Table of formation energy, volume per atom and Fermi velocity for crystals with the antifluorite structure

The following table contains the formation energy, volume per atom and Fermi velocity of 7 crystals with the antifluorite structure. These values were obtained by calculation with PBEsol, run in ABINIT 10.8.3. The mean atomic mass did not come from the calculations. It was obtained directly from the formula of each crystal.

```json
[
  {"crystal": "In2Pb", "formation energy (eV/atom)": 0.15, "mean atomic mass (u)": 146, "volume per atom (Å³)": 31.82, "mean Fermi velocity (×10⁵ m/s)": 7.60},
  {"crystal": "Zn2Ge", "formation energy (eV/atom)": 0.09, "mean atomic mass (u)": 68, "volume per atom (Å³)": 17.47, "mean Fermi velocity (×10⁵ m/s)": 10.32},
  {"crystal": "Mg2Zn", "formation energy (eV/atom)": 0.06, "mean atomic mass (u)": 38, "volume per atom (Å³)": 21.75, "mean Fermi velocity (×10⁵ m/s)": 9.24},
  {"crystal": "Mg2Cd", "formation energy (eV/atom)": 0.04, "mean atomic mass (u)": 54, "volume per atom (Å³)": 24.73, "mean Fermi velocity (×10⁵ m/s)": 9.43},
  {"crystal": "In2Pd", "formation energy (eV/atom)": -0.40, "mean atomic mass (u)": 112, "volume per atom (Å³)": 21.45, "mean Fermi velocity (×10⁵ m/s)": 11.66},
  {"crystal": "Li2Pb", "formation energy (eV/atom)": -0.02, "mean atomic mass (u)": 74, "volume per atom (Å³)": 23.72, "mean Fermi velocity (×10⁵ m/s)": 6.64},
  {"crystal": "Al2Pt", "formation energy (eV/atom)": -0.88, "mean atomic mass (u)": 83, "volume per atom (Å³)": 17.08, "mean Fermi velocity (×10⁵ m/s)": 9.99}
]
```

No crystal in the table exceeded In2Pb in volume per atom (31.82 Å³), and none fell below Al2Pt (17.08 Å³). A lower Fermi velocity was usually found in the crystals whose volume per atom was larger. This tendency did not hold for In2Pd and Al2Pt. Although In2Pd had the larger volume per atom (21.45 Å³ against 17.08 Å³), its Fermi velocity of 11.66 ×10⁵ m/s was higher than the 9.99 ×10⁵ m/s of Al2Pt.